# The mean nearest-neighbour distances of crystals that contain gallium

Below are calculated values for 8 crystals that contain gallium. The table gives the mean nearest-neighbour distances, computed with PBEsol in GPAW. The calculations do not give the mean atomic mass. It is derived from the formula of each crystal.

| crystal | structure | mean nearest-neighbour distance (Å) | mean atomic mass (u) |
|---|---|---|---|
| GaIn2BiSb2 | Imm2 | 2.7607 | 125.3 |
| Ga2Ag2Te3Se | Fmm2 | 2.6610 | 102.1 |
| GaHgRe2 | P4/mmm | 2.6587 | 160.7 |
| Ga2In2SbAs2P | C2 | 2.4822 | 84.0 |
| GaCuSe2 | P6_3/mmc | 2.3295 | 72.8 |
| GaInSbN | Pmm2 | 2.2192 | 80.1 |
| GaAlN2 | P-6m2 | 1.9383 | 31.2 |
| Li3Al2GaO6 | P31m | 1.8011 | 20.0 |

The mean nearest-neighbour distance ranges from 1.8011 Å for Li3Al2GaO6 to 2.7607 Å for GaIn2BiSb2. In general, a larger mean nearest-neighbour distance goes with a higher mean atomic mass. GaIn2BiSb2 and GaHgRe2 go against this. GaIn2BiSb2 has a larger mean nearest-neighbour distance (2.7607 Å against 2.6587 Å), yet its mean atomic mass is lower (125.3 u against 160.7 u).